The bulk modulus, longitudinal speed of sound, formation energy and minimum optical phonon frequency of crystals that contain selenium from calculation

This table holds calculated bulk modulus, longitudinal speed of sound, formation energy and minimum optical phonon frequency for 9 crystals that contain selenium. The calculations used MACE-MPA-0 and were run in MACE 0.3.16.

```
crystal              bulk modulus (GPa)  longitudinal speed of sound (km/s)  formation energy (eV/atom)  min. optical phonon at Γ (cm⁻¹)
TiPbSeO2 (P4/mmm)                 98.98                               4.774                     -1.6822                             -359
Zn4BeSe5 (I-4)                    61.63                               4.523                     -0.7347                               75
MgZn3Se4 (Pm)                     52.74                               4.252                     -0.8485                               50
Ge3PbTeSe3 (P4/mmm)               50.76                               3.716                     -0.1747                             -120
MgZnHg2Se4 (Pmm2)                 43.74                               3.291                     -0.5827                               13
Cd8TeSe3S4 (P3m1)                 42.85                               3.493                     -0.6038                               17
Zn2Pb3SeS4 (R3m)                  41.79                               3.282                     -0.5646                               22
GeSeS (I2_12_12_1)                20.95                               3.180                     -0.2905                               43
SiSnSe4 (I-4)                     14.97                               2.561                     -0.3860                               46
```

The bulk modulus is highest for TiPbSeO2 (98.98 GPa) and lowest for SiSnSe4 (14.97 GPa). The longitudinal speed of sound and the bulk modulus tend to move together in this set: crystals with a higher longitudinal speed of sound usually have a higher bulk modulus. Cd8TeSe3S4 does not follow this: its longitudinal speed of sound is higher than that of MgZnHg2Se4 (3.493 km/s against 3.291 km/s), yet its bulk modulus is lower (42.85 GPa against 43.74 GPa). Averaged over the 3 crystals that contain lead, the bulk modulus is 63.84 GPa. For the rest it is 39.48 GPa.

Where the table shows a negative frequency, I read it as an imaginary one. It tells me that the structure, as built, is not stable. I note that some of these crystals exist only on paper, and the calculations do not tell whether they can be made.